### Calculated minimum direct gaps of crystals with the wurtzite structure

For 6 crystals with the wurtzite structure, we calculated minimum direct gaps with PBE0, using PySCF 2.15.1. The results are given in the following table. The crystal structures used here had been relaxed beforehand with PBE. Unlike the other columns, the mean atomic mass is taken from the formula and not from the calculations.

| crystal | minimum direct gap (eV) | mean atomic mass (u) |
|---|---|---|
| CuCl | 2.33 | 49.5 |
| AlP | 3.90 | 29.0 |
| CuI | 2.72 | 95.2 |
| GaP | 2.74 | 50.3 |
| BP | 4.38 | 20.9 |
| AlN | 6.27 | 20.5 |

When the crystals are compared pairwise, the one with the higher mean atomic mass mostly has the smaller minimum direct gap. An exception is found in CuI and CuCl. The mean atomic mass is 95.2 u for CuI and 49.5 u for CuCl, so CuI has the higher mean atomic mass, while its minimum direct gap, 2.72 eV, is larger than that of CuCl, 2.33 eV. Of all entries, CuCl shows the smallest minimum direct gap, 2.33 eV, and AlN the largest, 6.27 eV.